## Table of formation energy, transverse speed of sound, longitudinal speed of sound and bulk modulus for crystals that contain rhenium

This table contains 6 crystals that contain rhenium together with their formation energy, transverse speed of sound, longitudinal speed of sound and bulk modulus. None of the values were taken from elsewhere, since I calculated all of them with PBEsol in GPAW 26.7.0.

| crystal | structure | formation energy (eV/atom) | transverse speed of sound (km/s) | longitudinal speed of sound (km/s) | bulk modulus (GPa) |
|---|---|---|---|---|---|
| ReO3 | ReO3 type | -1.718 | 4.2 | 7.6 | 256 |
| Cs2ReCl6 | Fm-3m | -1.415 | 1.3 | 2.3 | 12 |
| TaRe2 | I4/mmm | -0.075 | 2.7 | 5.1 | 326 |
| PtRe | Pmma | -0.067 | 2.6 | 5.0 | 351 |
| ReGe2 | C2/m | -0.061 | 3.0 | 5.2 | 176 |
| ReGe2 | I4/mmm | 0.119 | 2.8 | 5.1 | 191 |

When I compared the longitudinal speed of sound with the transverse speed of sound, a higher longitudinal speed of sound was most of the time linked to a higher transverse speed of sound. Of all the crystals in the table, ReO3 has the highest longitudinal speed of sound (7.6 km/s) and Cs2ReCl6 the lowest (2.3 km/s).